Here we collect 15 films with (010) faces and their electron affinity, ionisation energy and minimum direct gap. Every value was calculated with HSE06@PBE, using GPAW. All geometries were relaxed with PBEsol beforehand.

| crystal | crystal structure | film | electron affinity (eV) | ionisation energy (eV) | minimum direct gap (eV) |
|---|---|---|---|---|---|
| Rb4PdPtC4(010) | C2/m | 5.3 Å | 0.67 | 2.128 | 1.460 |
| LaYO3(010) | – | 8 Å, La at the surface | 1.11 | 5.415 | 4.547 |
| SrSO3(010) | P2_1/m | 13.1 Å | 1.41 | 6.833 | 5.427 |
| LaSbO4(010) | Pbcn | 6.5 Å | 2.24 | 6.633 | 4.392 |
| Mg2CdO3(010) | Immm | 8.9 Å | 2.85 | 6.155 | 3.361 |
| LiC(010) | Immm | 7.2 Å | 3.21 | 7.120 | 4.042 |
| ZnCd2Te3(010) | Imm2 | 6.7 Å | 3.25 | 5.531 | 2.283 |
| AlGaInAs3(010) | Cm | 4.1 Å | 3.39 | 5.695 | 2.430 |
| Al2In2BAs5(010) | Cm | 4.0 Å | 3.58 | 5.788 | 2.212 |
| KAgO2(010) | P2_1/c | 7.4 Å | 3.73 | 5.308 | 1.590 |
| Ga2Se3(010) | Cc | 11.7 Å | 3.78 | 5.925 | 2.259 |
| ZrHfSeO3(010) | – | 10 Å, Se at the surface | 3.88 | 6.971 | 3.435 |
| AlGa5P6(010) | Cm | 17.3 Å | 4.11 | 5.823 | 2.307 |
| Ga2SiGeO7(010) | Cm | 8.2 Å | 4.43 | 9.072 | 4.769 |
| NbGaO4(010) | Cmmm | 13.4 Å | 4.58 | 8.429 | 3.845 |

The largest minimum direct gap in the table belongs to SrSO3(010) (5.427 eV), the smallest minimum direct gap to Rb4PdPtC4(010) (1.460 eV). On the whole, the minimum direct gap and the ionisation energy go up together: a larger minimum direct gap tends to come with a higher ionisation energy. LaYO3(010) and Mg2CdO3(010) go the other way. Although the minimum direct gap of LaYO3(010) (4.547 eV) is larger than that of Mg2CdO3(010) (3.361 eV), the ionisation energy of LaYO3(010) (5.415 eV) is lower than that of Mg2CdO3(010) (6.155 eV). The mean minimum direct gap is 3.921 eV for the 8 crystals that contain oxygen and 2.428 eV for all other crystals in the table.